**Formation energy and lattice parameter c across crystals of space group P4/nmm that contain fluorine**

The table below has 6 crystals of space group P4/nmm that contain fluorine in it. The columns are formation energy and lattice parameter c. None of it is measured. It all comes from PBEsol runs in SIESTA.

```
crystal  formation energy (eV/atom)  c (Å)
BaCdAsF                     -2.0008   9.41
BaCdSbF                     -1.9181   9.57
BaGaGeF                     -1.8016   9.59
BaCdPF                      -1.9689   9.37
BaScGeF                     -1.9551   9.14
BaAlGeF                     -1.8341   9.69
```

For the formation energy, the two ends are BaGaGeF at -1.8016 eV/atom and BaCdAsF at -2.0008 eV/atom. Put the formation energy next to the lattice parameter c. Mostly, when one goes up, so does the other. Here's an exception. The formation energy of BaScGeF, -1.9551 eV/atom, is higher than the -2.0008 eV/atom of BaCdAsF. Even so, the lattice parameter c of BaScGeF is smaller: 9.14 Å, where BaCdAsF has 9.41 Å. Here's a series where just one element moves down its group: BaCdPF -1.9689 eV/atom, BaCdAsF -2.0008 eV/atom, BaCdSbF -1.9181 eV/atom. The formation energy goes up at some steps and down at others.